### Crystals with the rock-salt structure: calculated mean nearest-neighbour distance and transverse speed of sound

This memo covers 20 crystals with the rock-salt structure. Their mean nearest-neighbour distance and transverse speed of sound come from PBEsol calculations run in GPAW and are given in the table that follows.

<table>
<tr><th>crystal</th><th>mean nearest-neighbour distance (Å)</th><th>transverse speed of sound (km/s)</th></tr>
<tr><td>ScN</td><td>2.2323</td><td>6.20</td></tr>
<tr><td>YN</td><td>2.4241</td><td>4.67</td></tr>
<tr><td>ScC</td><td>2.3166</td><td>4.56</td></tr>
<tr><td>TiAs</td><td>2.5627</td><td>3.35</td></tr>
<tr><td>ZnO</td><td>2.1330</td><td>3.20</td></tr>
<tr><td>YS</td><td>2.7268</td><td>3.18</td></tr>
<tr><td>CeO</td><td>2.4602</td><td>3.17</td></tr>
<tr><td>GeSe</td><td>2.7774</td><td>2.93</td></tr>
<tr><td>NbGe</td><td>2.5986</td><td>2.71</td></tr>
<tr><td>GeTe</td><td>2.9481</td><td>2.69</td></tr>
<tr><td>BaO</td><td>2.7592</td><td>2.57</td></tr>
<tr><td>MnSe</td><td>2.6185</td><td>2.47</td></tr>
<tr><td>CuSe</td><td>2.5272</td><td>2.23</td></tr>
<tr><td>YBi</td><td>3.1177</td><td>2.04</td></tr>
<tr><td>SnSb</td><td>3.0363</td><td>2.00</td></tr>
<tr><td>NaBr</td><td>2.9639</td><td>1.93</td></tr>
<tr><td>RbCl</td><td>3.2643</td><td>1.72</td></tr>
<tr><td>SnBi</td><td>3.1251</td><td>1.65</td></tr>
<tr><td>HgSe</td><td>2.8397</td><td>1.52</td></tr>
<tr><td>CsCl</td><td>3.4457</td><td>1.40</td></tr>
</table>

The transverse speed of sound spans a range from 1.40 km/s for CsCl up to 6.20 km/s for ScN. In most rows, a larger mean nearest-neighbour distance is paired with a lower transverse speed of sound. Treat this as a tendency, not a rule. A counterexample: GeSe (mean nearest-neighbour distance 2.7774 Å, transverse speed of sound 2.93 km/s) and CuSe (mean nearest-neighbour distance 2.5272 Å, transverse speed of sound 2.23 km/s). The mean nearest-neighbour distance of GeSe is larger, yet its transverse speed of sound is higher. A second exception is YBi, which has a larger mean nearest-neighbour distance than HgSe (3.1177 Å against 2.8397 Å), yet its transverse speed of sound is higher than that of HgSe (2.04 km/s against 1.52 km/s).